### Calculated change in volume per atom, distance to the site's neighbours and maximum gap near the Fermi level of point defects in crystals that contain oxygen

Using VASP 6.6.1 with PBE, I calculated the change in volume per atom, distance to the site's neighbours and maximum gap near the Fermi level of 7 point defects in crystals that contain oxygen, and these are the values.

| crystal | crystal structure | defect | change in volume (%) | mean distance to neighbours (Å) | max. gap near the Fermi level (eV) |
|---|---|---|---|---|---|
| Na2ZnGeO4 | C2/m | In-doped, cell of 32 atoms | 4.5 | 2.197 | 1.50 |
| InAgO2 | R-3m | 25% Mg | -4.5 | 2.147 | 0.91 |
| MgZn2O3 | P6_3mc | F-doped, cell of 36 atoms | 1.9 | 2.216 | 1.03 |
| Na5ReO6 | C2/m | 20% Mg | -6.2 | 2.146 | 2.08 |
| Ba2ZrHfO6 | P4/mmm | Ta-doped, cell of 40 atoms | -0.6 | 2.045 | 3.14 |
| MgSiO3 | Imm2 | 16.7% Al | 1.8 | 1.898 | 4.38 |
| AlInO3 | R32 | 4.17% N | 0.5 | 2.072 | 1.22 |

The largest distance to the site's neighbours I found is that of F-doped MgZn2O3 (2.216 Å). The smallest distance to the site's neighbours is that of MgSiO3 with 16.7% Al (1.898 Å). In general, where the maximum gap near the Fermi level is larger, the distance to the site's neighbours tends to be smaller. Compared with InAgO2 with 25% Mg, In-doped Na2ZnGeO4 has a larger maximum gap near the Fermi level (1.50 eV against 0.91 eV) and still a distance to the site's neighbours that is larger (2.197 Å against 2.147 Å).